For 17 point defects in crystals that contain antimony, the table reports the maximum shift of a host atom, defect formation energy and outward shift of the neighbours as calculated with PBEsol in VASP 6.6.1.

```
crystal      crystal structure                                                                 defect  max. shift of a host atom (Å)  defect formation energy (eV)  mean outward shift of neighbours (Å)
Al2Ga3SbAs4                R3m                            Al vacancy (next to 4 As), cell of 29 atoms                          0.316                           3.5                                -0.225
Al4Sb2AsP                   Cm                                            P vacancy, cell of 31 atoms                          1.348                           3.4                                -0.380
Al3SbAs2                 I-4m2                                    Al-on-As antisite, cell of 30 atoms                          0.190                           3.3                                 0.078
CoSbS                    P2_13                                            S vacancy, cell of 23 atoms                          0.318                           3.2                                -0.031
Al3SbAsP                  P3m1                   Al vacancy (next to 3 As and 1 Sb), cell of 23 atoms                          0.540                           2.9                                -0.278
Sr6BiSbN2                Fm-3m                                            N vacancy, cell of 29 atoms                          0.147                           2.6                                 0.112
Al2GaInSb4                Pmm2                   Sb vacancy (next to 2 Al and 2 In), cell of 31 atoms                          0.719                           2.5                                -0.293
Bi2Sb2Te5Se                  –            Bi vacancy (next to 2 Se and 4 Te), sheet, cell of 19 atoms                          1.840                           2.4                                -0.295
AlIn4Sb3As2                R3m                             In vacancy (site 3 of 4), cell of 29 atoms                          0.612                           1.8                                -0.556
NaSnSb                  P6_3mc                                    Sn-on-Na antisite, cell of 24 atoms                          0.375                           1.1                                -0.057
In2Au2BiSb               P-4m2                             In vacancy (site 1 of 2), cell of 23 atoms                          0.231                           1.1                                 0.059
Sb2Te2Se                     –                             Sb-on-Se antisite, sheet, cell of 35 atoms                          0.094                           1.1                                -0.076
NaZnSb                  P4/nmm  Na vacancy, −1.5% biaxial strain in the (001) plane, cell of 23 atoms                          0.099                           1.0                                -0.037
CdCuSb            half-Heusler                                    Cd-on-Cu antisite, cell of 24 atoms                          0.141                           0.7                                 0.131
CoRuSi2Sb2                 R3m                                           Ru vacancy, cell of 23 atoms                          0.640                           0.6                                -0.040
In3Sb2As                  P3m1                                    Sb-on-As antisite, cell of 24 atoms                          0.165                           0.1                                 0.120
Ga3SbAsP                  Imm2                                     P-on-Sb antisite, cell of 30 atoms                          0.211                          -0.7                                -0.200
```

The table places the Cd-on-Cu antisite in CdCuSb at the top in outward shift of the neighbours with 0.131 Å and the In vacancy in AlIn4Sb3As2 at the bottom with -0.556 Å. In most pairs of crystals, the one with the larger maximum shift of a host atom has the smaller outward shift of the neighbours. Against the trend, the outward shift of the neighbours of the Al-on-As antisite in Al3SbAs2 is larger than that of the Sb-on-Se antisite in Sb2Te2Se, 0.078 Å against -0.076 Å, although its maximum shift of a host atom is larger, 0.190 Å against 0.094 Å. A mean outward shift of the neighbours of -0.276 Å holds for the 6 crystals that contain aluminium, against -0.029 Å for the rest.

The defects are neutral, and their energies refer to atoms exchanged with the pure elements.